# Density of states near the Fermi level, work function and maximum atomic spin moment of films that contain iron

Using GPAW 26.7.0 with MS2, the density of states near the Fermi level, work function and maximum atomic spin moment were calculated for 6 films that contain iron. The table below shows what came out. The atomic positions and cell shapes come from an earlier relaxation with PBEsol.

| crystal | crystal structure | film | DOS within 0.2 eV of the Fermi level (states/eV per atom) | work function (eV) | max. spin moment of an atom (μB) |
|---|---|---|---|---|---|
| Fe2B(101) | I4/mcm | 4.8 Å | 0.63 | 4.285 | 2.6 |
| LaFe2BiP(101) | – | 7 Å, Bi at the surface | 0.48 | 4.323 | 2.1 |
| Fe2Au(111) | – | 7 Å, Fe at the surface | 1.56 | 4.487 | 3.2 |
| AlFe(110) | CsCl type | 10.1 Å | 0.45 | 4.604 | 2.3 |
| FeB(001) | Pnma | 4.0 Å | 0.25 | 4.682 | 2.4 |
| Ta2Fe7(001) | – | 13 Å, Ta at the surface | 0.89 | 4.901 | 2.5 |

The density of states near the Fermi level spans a range from 0.25 states/eV per atom for FeB(001) up to 1.56 states/eV per atom for Fe2Au(111). These are the lowest and highest values in the table. As a rule, crystals with a larger maximum atomic spin moment also have a higher density of states near the Fermi level, though the rule does not hold in every case. One exception is given by FeB(001) and LaFe2BiP(101), with values of maximum atomic spin moment of 2.4 μB and 2.1 μB and values of density of states near the Fermi level of 0.25 states/eV per atom and 0.48 states/eV per atom. Here the crystal with the larger maximum atomic spin moment, FeB(001), has the lower density of states near the Fermi level.